Table of maximum atomic spin moment and band gap on the k-point mesh for crystals that contain manganese

We ran r2SCAN calculations in VASP for 10 crystals that contain manganese. The table shows the resulting maximum atomic spin moment and band gap on the k-point mesh. The crystal structures were relaxed beforehand with PBE+U. A gap below 0.1 eV counts as zero. The column for mean atomic mass comes from the formula alone.

```
crystal,structure,max. spin moment of an atom (μB),gap on the k-point mesh (eV),mean atomic mass (u)
K2MnCuF6,P4mm,4.50,0.0,31.07
NaMn4Co3O12,Im-3,3.33,0.0,30.58
K3MnCu2F9,P4/mmm,4.44,0.0,31.35
LaMg3Mn4O12,Im-3,3.15,0.0,31.18
LiMn11O17,R3m,4.42,0.0,30.46
SrMn3Ge4O12,Im-3,4.56,0.2,36.75
Sr2MnSn2O7,P-42_1m,4.44,0.6,48.30
Mn2Cd3O7,I4/mmm,2.75,0.9,46.59
CsLiMnO3,Cmcm,2.71,1.3,40.46
CsTa3Mn2O10,P4/mmm,4.62,2.1,59.10
```

A larger band gap on the k-point mesh mostly goes with a higher mean atomic mass here. CsLiMnO3 breaks the pattern when set beside Sr2MnSn2O7. Its band gap on the k-point mesh is larger (1.3 eV against 0.6 eV). Its mean atomic mass, however, is lower (40.46 u against 48.30 u).

Some of these crystals exist only on paper. Calculations of this kind do not tell us which ones can be made.